# Formation energy and mean nearest-neighbour distance of crystals that contain bismuth

Using UPET at the PET-OMat-S level, we obtained the formation energy and mean nearest-neighbour distance of 7 crystals that contain bismuth, as listed below. Unlike the other columns, the mean atomic mass is obtained from the formula rather than from the calculations.

| crystal | formation energy (eV/atom) | mean nearest-neighbour distance (Å) | mean atomic mass (u) |
|---|---|---|---|
| LiBiSe2 (R-3m) | −0.717 | 2.883 | 93.5 |
| MgCuBiBr (P4/mmm) | −0.129 | 2.731 | 94.2 |
| MgNiBi (half-Heusler) | −0.182 | 2.711 | 97.3 |
| Mn2BiSb (P-6m2) | 0.088 | 2.795 | 110.2 |
| GeSnBi2Sb2Te8 (P2) | −0.094 | 2.930 | 133.8 |
| SnBi (Cmce) | 0.062 | 3.173 | 163.8 |
| CePtBi (half-Heusler) | −0.920 | 2.972 | 181.4 |

No clear relation between mean atomic mass and formation energy is apparent in this table. Among the crystals listed, the highest formation energy is found for Mn2BiSb, at 0.088 eV/atom, while CePtBi has the lowest, at −0.920 eV/atom. For LiBiSe2 and MgCuBiBr, the mean atomic mass is nearly identical (93.5 u, 94.2 u), while the formation energy differs clearly (−0.717 eV/atom, −0.129 eV/atom).